Table of density, minimum direct gap, volume per atom and lattice parameter c for crystals with the wurtzite structure

Here are 8 crystals with the wurtzite structure with their density, minimum direct gap, volume per atom and lattice parameter c. Every value comes from an AM05 calculation run in ABINIT 10.8.3.

```
crystal  density (g/cm³)  minimum direct gap (eV)  volume per atom (Å³)  c (Å)
BN                   3.5                      8.3                 5.869   4.20
BeO                  3.0                      7.6                 6.873   4.37
BeS                  2.4                      5.1                14.225   5.63
BeSe                 4.3                      4.0                16.957   5.97
BeTe                 5.1                      2.8                22.174   6.53
CdS                  4.8                      1.2                24.969   6.73
ZnTe                 5.7                      1.3                28.243   7.07
MgTe                 3.7                      2.5                33.846   7.46
```

No crystal in the table exceeds the minimum direct gap of BN, at 8.3 eV, and none falls below that of CdS, at 1.2 eV. Look down the table and a trend appears: crystals whose minimum direct gap is larger usually have a lattice parameter c that is smaller. Compare MgTe with CdS. MgTe has a larger minimum direct gap, 2.5 eV against 1.2 eV, and still its lattice parameter c, at 7.46 Å, is larger than that of CdS, at 6.73 Å. In BeO 7.6 eV, BeS 5.1 eV, BeSe 4.0 eV, BeTe 2.8 eV, one element moves down its group while the rest stay the same, and each step lowers the minimum direct gap. Averaged over the 3 crystals that contain tellurium, the minimum direct gap is 2.2 eV. Averaged over all the others, it is 5.2 eV.